The rows hold 6 films that contain silicon. Their minimum direct gap, mean nearest-neighbour distance and electron affinity are calculated values, obtained with RPBE in SIESTA.

| crystal | crystal structure | film | minimum direct gap (eV) | mean nearest-neighbour distance (Å) | electron affinity (eV) |
|---|---|---|---|---|---|
| SiO2(100) | rutile | 10.5 Å | 4.37 | 1.7619 | 4.11 |
| ZrSiO4(110) | I4_1/amd | 7.0 Å | 4.10 | 1.7478 | 3.54 |
| SiGeO4(110) | I4_1md | 6.5 Å | 2.47 | 1.7955 | 5.76 |
| Si2Pb(11-20) | P3m1 | 4.2 Å | 0.78 | 2.5314 | 4.04 |
| Si2Sn3O10(001) | – | 8 Å, Si at the surface | 0.46 | 1.8265 | 7.37 |
| Si2C(100) | Imm2 | 8.0 Å | 0.33 | 1.9639 | 4.89 |

Crystals with a larger mean nearest-neighbour distance tend to have a smaller minimum direct gap. SiO2(100) and ZrSiO4(110) go against this. SiO2(100) has the larger mean nearest-neighbour distance (1.7619 Å against 1.7478 Å) but the larger minimum direct gap (4.37 eV against 4.10 eV). SiGeO4(110) and Si2Sn3O10(001) have nearly the same mean nearest-neighbour distance, 1.7955 Å and 1.8265 Å. Their minimum direct gap differs clearly, 2.47 eV against 0.46 eV. SiO2(100) has the largest minimum direct gap in the table, 4.37 eV. Si2C(100) has the smallest minimum direct gap, 0.33 eV.